## Results on effective hole mass and band gap for crystals that contain calcium

Calculations with GPAW 26.7.0 at the PBE level have now been completed for 10 crystals that contain calcium, and the table gives their effective hole mass and band gap. These results rest on structures relaxed earlier with PBEsol. Unlike the other columns, the mean atomic mass comes from the formula and not from the calculations.

| crystal | mean atomic mass (u) | hole mass (mₑ) | band gap (eV) |
|---|---|---|---|
| CaCS3 (R-3c) | 30 | 1.24 | 1.4 |
| CaY2Se4 (spinel) | 76 | 0.68 | 2.1 |
| SrCaTi2O6 (Imm2) | 32 | 1.79 | 2.2 |
| CaPbS2 (R-3m) | 78 | 0.32 | 1.7 |
| Ca3HgO4 (P4/mmm) | 48 | 0.61 | 0.3 |
| CaScBiTe2Se2 (P2/m) | 101 | 0.39 | 0.6 |
| CaLuScTe2Se2 (P2/m) | 96 | 0.27 | 0.5 |
| CaTi2SnO6 (Pmm2) | 35 | 1.21 | 1.8 |
| CaSe (rock salt) | 60 | 0.39 | 2.0 |
| CaCu2SiTe4 (I-42m) | 88 | 0.48 | 0.9 |

In general, the mean atomic mass is lower where the effective hole mass is larger, with some exceptions. For CaScBiTe2Se2 and CaPbS2, things go the other way: CaScBiTe2Se2 leads in effective hole mass with 0.39 mₑ against 0.32 mₑ, but its mean atomic mass is higher, at 101 u compared with 78 u.